The table below gives the substitution energy and change in volume per atom of 15 point defects in crystals that contain selenium, calculated with rev-vdW-DF2 in VASP 6.6.1.

```
crystal      crystal structure                                                                defect  substitution energy (eV)  change in volume (%)
WMoTe3Se                 P-3m1                                             S-doped, cell of 36 atoms                    -1.302                  -1.0
GeSn2Se6                 P-3m1                                            Nb-doped, cell of 36 atoms                    -1.128                  -0.2
TaWTe2Se2                P-6m2                                            Nb-doped, cell of 24 atoms                    -1.041                   1.0
ZrSe2                CdI2 type                                            Cl-doped, cell of 27 atoms                    -0.855                  -0.5
InSe                  P6_3/mmc                                            Sr-doped, cell of 32 atoms                    -0.642                   2.0
AlSe                     P-6m2                                             S-doped, cell of 32 atoms                    -0.502                  -0.8
GeSb2Te2Se2                R3m                                            Cd-doped, cell of 28 atoms                    -0.457                  -1.2
ZrHf2Se4S2                P3m1                                            Sc-doped, cell of 36 atoms                     0.137                  -1.0
Ge2SeS                  Pmn2_1                                            Ga-doped, cell of 32 atoms                     0.180                  -0.6
Ge2Sn2Te3Se                 Pm                                            In-doped, cell of 32 atoms                     0.329                  -0.7
PtSn2Se5S                 P3m1                                            As-doped, cell of 36 atoms                     0.375                  -0.4
WMoSe3S                   P3m1                                             N-doped, cell of 24 atoms                     1.163                  -1.7
Al8Se7S                     Pm                                             I-doped, cell of 32 atoms                     1.285                   1.3
HfReSe2S2                P-6m2  As-doped, +2.4% biaxial strain in the (0001) plane, cell of 24 atoms                     1.952                  -0.9
ZrHfTe2Se2               P-3m1                                            In-doped, cell of 24 atoms                     2.706                   2.4
```

There is no clear connection between the substitution energy and the change in volume per atom of these crystals. Taking only the 3 crystals that contain hafnium, the substitution energy averages 1.598 eV. The remaining crystals average -0.216 eV. Defect energies are given for neutral defects, with atoms exchanged with the pure elements.